## Crystals that contain selenium: band gap, volume per atom and density

For 16 crystals that contain selenium, the table gives the band gap, volume per atom and density as obtained from MS1 calculations carried out with VASP.

```
crystal,structure,band gap (eV),volume per atom (Å³),density (g/cm³)
BiSbSeO2,Cmmm,0.00,17.859,8.2
Ga2Cu2Se3S,C2,0.54,21.106,5.3
ZnBeTeSe,P3m1,1.77,22.779,5.1
Zn2Be3CdTe3Se3,P31m,1.79,23.614,5.2
MgZn3Se4,P3m1,1.93,23.866,4.7
Al2GeSe,I-42d,1.65,23.903,3.6
LaAlSe3,R-3c,0.99,24.049,5.6
Mg2SeS,P-4m2,3.67,24.616,2.7
SrAg2Se2,P-3m1,0.87,24.931,6.1
BeCdTeSe,P3m1,1.67,25.617,5.3
MgGa2Se4,I-4,2.42,25.949,4.4
MgSe,zinc blende,3.50,26.565,3.2
MgGa2TeSe3,P1,2.08,27.827,4.5
In2Se3,C2/m,0.00,27.945,5.5
MgGa2Te2Se2,C2,1.84,29.540,4.6
MgGa2Te3Se,P1,1.88,31.247,4.7
```

On the whole, the band gap is smaller where the density is higher. An exception is found in MgZn3Se4 and Al2GeSe, where the crystal with the higher density, MgZn3Se4 (4.7 g/cm³ against 3.6 g/cm³), has the larger band gap, 1.93 eV against 1.65 eV. Among the entries, 7 crystals contain magnesium. Their band gap averages 2.47 eV, while the others average 1.03 eV.